**Crystals that contain titanium with their calculated formation energy and density of states near the Fermi level**

The formation energy and density of states near the Fermi level of 10 crystals that contain titanium are collected here. Each value is the result of a calculation with PBE in Quantum ESPRESSO.

```
crystal   structure  formation energy (eV/atom)  DOS within 0.2 eV of the Fermi level (states/eV per atom)
TiV         WC type                        0.20                                                        1.8
Ti3Nb        I4/mmm                        0.08                                                        1.7
TiPdGe       P4/nmm                       -0.43                                                        0.8
TiZnPt2     Heusler                       -0.74                                                        0.7
TiSiN        I4_1md                       -0.49                                                        0.6
Hf2Ti2CN       Cmmm                       -0.98                                                        0.5
Ti4NbN5        Immm                       -1.59                                                        0.5
TiNb3N4        Imm2                       -1.23                                                        0.4
Ti5CN4         R-3m                       -1.58                                                        0.4
TiGe      rock salt                       -0.47                                                        0.3
```

TiV has the highest density of states near the Fermi level in the table, 1.8 states/eV per atom. The lowest density of states near the Fermi level belongs to TiGe, at 0.3 states/eV per atom. Crystals with a higher density of states near the Fermi level tend to have a higher formation energy as well. Compare Ti4NbN5 with TiGe. With 0.5 states/eV per atom against 0.3 states/eV per atom, Ti4NbN5 has the higher density of states near the Fermi level. Its formation energy, however, is lower, at -1.59 eV/atom against -0.47 eV/atom. Of the crystals listed, 5 contain nitrogen. Their mean density of states near the Fermi level is 0.5 states/eV per atom, while the remaining crystals average 1.1 states/eV per atom.